**Results for crystals of two elements: formation energy and basal-plane Drude plasma energy**

We calculated the formation energy and basal-plane Drude plasma energy of 11 crystals of two elements with PBE, running VASP 6.6.1, and the values are set out in the table below.

| crystal | structure | formation energy (eV/atom) | basal-plane Drude plasma energy (eV) |
|---|---|---|---|
| AgBi2 | R-3m | 0.132 | 8.5 |
| Li2Ga | P6_3/mmc | −0.211 | 6.2 |
| Al5Ni | P4/mmm | −0.211 | 8.4 |
| LiAg | CsCl type | −0.226 | 7.4 |
| AlCo | WC type | −0.339 | 4.3 |
| SrGa4 | I4/mmm | −0.417 | 5.1 |
| In3Pt2 | P-3m1 | −0.466 | 5.5 |
| CuPt | WC type | −0.149 | 7.6 |
| FePt | P4/mmm | −0.232 | 6.8 |
| FeCo3 | P-3m1 | 0.046 | 5.6 |
| Al3Cu | P-3m1 | −0.037 | 8.9 |

Among the crystals of the table, Al3Cu had the highest basal-plane Drude plasma energy, at 8.9 eV, and AlCo the lowest, at 4.3 eV. Crystals with a higher basal-plane Drude plasma energy tended to have a higher formation energy as well. This did not hold for Al5Ni and FeCo3. The basal-plane Drude plasma energy of Al5Ni was higher (8.4 eV against 5.6 eV), while its formation energy was lower (−0.211 eV/atom against 0.046 eV/atom). Similarly, In3Pt2 showed a higher basal-plane Drude plasma energy than AlCo (5.5 eV and 4.3 eV, respectively) and nevertheless a formation energy that was lower (−0.466 eV/atom and −0.339 eV/atom). Although AgBi2 and Al5Ni hardly differed in basal-plane Drude plasma energy (8.5 eV against 8.4 eV), they differed clearly in formation energy, which was 0.132 eV/atom for AgBi2 and −0.211 eV/atom for Al5Ni.